This table gathers calculated values of volume per atom, Young's modulus and Poisson's ratio for 13 crystals that contain nitrogen. The calculations used MACE-MPA-0 and were run in MACE.

| crystal | structure | volume per atom (Å³) | Young's modulus (GPa) | Poisson's ratio |
|---|---|---|---|---|
| Al4As2PN | Cm | 18.814 | 83.46 | 0.3440 |
| Al5P4N | R3m | 18.647 | 105.34 | 0.3266 |
| Sc2AlN3 | Cm | 12.381 | 167.00 | 0.3046 |
| TaNb2N5 | Cmc2_1 | 13.106 | 171.69 | 0.3558 |
| Th2CoN3 | Immm | 14.238 | 206.36 | 0.3141 |
| Ta2WN3 | P-62m | 10.970 | 213.74 | 0.3989 |
| TiMoN | I-4m2 | 12.201 | 217.58 | 0.3192 |
| HfTiN | Cmmm | 13.956 | 280.89 | 0.2766 |
| HfTiNbN3 | Cmmm | 10.833 | 301.90 | 0.3198 |
| Hf2CrCN2 | I4/mmm | 10.762 | 324.44 | 0.2836 |
| ZrHf3N4 | Cmmm | 11.796 | 334.78 | 0.2951 |
| TaW2N3 | Cm | 10.215 | 418.91 | 0.3275 |
| Hf3CN2 | Immm | 11.854 | 451.90 | 0.2442 |

The volume per atom ranges from 10.215 Å³ for TaW2N3 to 18.814 Å³ for Al4As2PN. Crystals with a higher Young's modulus tend to have a smaller volume per atom. Compare Hf3CN2 and HfTiNbN3: the Young's modulus is higher for Hf3CN2 (451.90 GPa against 301.90 GPa), while the volume per atom of Hf3CN2 is larger (11.854 Å³ against 10.833 Å³). Likewise, Th2CoN3 combines a higher Young's modulus than Sc2AlN3 (206.36 GPa compared with 167.00 GPa) with a volume per atom that is larger (14.238 Å³ compared with 12.381 Å³). The 3 crystals that contain aluminium have a mean volume per atom of 16.614 Å³, compared with 11.993 Å³ for the rest.